Crystals of space group P2/m that contain iodine: minimum optical phonon frequency, lattice parameter b and Poisson's ratio

For 6 crystals of space group P2/m that contain iodine, the table gives the minimum optical phonon frequency, lattice parameter b and Poisson's ratio as calculated in MACE 0.3.16 at the MACE-MPA-0+D3(BJ) level.

<table>
<tr><th>crystal</th><th>min. optical phonon at Γ (cm⁻¹)</th><th>b (Å)</th><th>Poisson's ratio</th></tr>
<tr><td>InCuI2Br2</td><td>-47</td><td>4.11</td><td>0.2920</td></tr>
<tr><td>MgZnI4</td><td>43</td><td>4.07</td><td>0.2701</td></tr>
<tr><td>CdPbI4</td><td>33</td><td>4.36</td><td>0.2759</td></tr>
<tr><td>InAgI2Br2</td><td>32</td><td>4.14</td><td>0.3011</td></tr>
<tr><td>MnPbI2Cl2</td><td>47</td><td>4.01</td><td>0.2651</td></tr>
<tr><td>LiInI2Br2</td><td>57</td><td>4.06</td><td>0.3069</td></tr>
</table>

The lattice parameter b ranges from 4.01 Å for MnPbI2Cl2 to 4.36 Å for CdPbI4. Compared pair by pair, the crystal whose lattice parameter b is larger usually has the lower minimum optical phonon frequency. The tendency does not hold for CdPbI4 and InCuI2Br2. Although CdPbI4 has a larger lattice parameter b (4.36 Å against 4.11 Å), its minimum optical phonon frequency of 33 cm⁻¹ is higher than the -47 cm⁻¹ of InCuI2Br2. In this table, imaginary frequencies carry a negative sign. Any such value indicates that the structure is not stable in its present form.